## Crystals that contain scandium and their computed volume per atom, minimum direct gap and density

I calculated the volume per atom, minimum direct gap and density of 12 crystals that contain scandium with MS2, using VASP 6.6.1, and put the results in the table below. The mean atomic mass isn't a calculated result. It follows directly from the formula.

```
crystal             volume per atom (Å³)  mean atomic mass (u)  minimum direct gap (eV)  density (g/cm³)
ScAl3N4 (P3m1)                      11.4                 22.74                    3.176              3.3
Sc2AlN3 (Immm)                      10.5                 26.49                    1.973              4.2
ScN (rock salt)                     11.4                 29.48                    1.216              4.3
Sc8AlInN10 (P-1)                    11.3                 32.08                    1.356              4.7
ScNbO4 (P-4m2)                      10.7                 33.64                    2.253              5.2
Sc3AlInN5 (R3m)                     11.0                 34.67                    1.971              5.2
YSc8InN10 (P-1)                     11.9                 35.17                    1.180              4.9
LaSc2AlO6 (R3)                      11.5                 35.18                    4.786              5.1
ScAl2In2N5 (R3m)                    13.3                 39.86                    1.225              5.0
ScInN2 (P4/mmm)                     12.1                 46.95                    1.030              6.5
ScInN2 (R3m)                        15.1                 46.95                    1.261              5.2
ScTaSn2O6 (P4/mmm)                  13.2                 55.93                    1.534              7.0
```

I get the largest volume per atom for ScInN2 (R3m), 15.1 Å³, and the smallest volume per atom for Sc2AlN3, 10.5 Å³. In general, the mean atomic mass and the volume per atom go up together here. Where the mean atomic mass is higher, the volume per atom tends to be larger too. I'd point to ScNbO4 and ScAl3N4 as one exception. The mean atomic mass is 33.64 u for ScNbO4 and 22.74 u for ScAl3N4, while the volume per atom is 10.7 Å³ for ScNbO4 and 11.4 Å³ for ScAl3N4, so the volume per atom of ScNbO4 is smaller despite its higher mean atomic mass.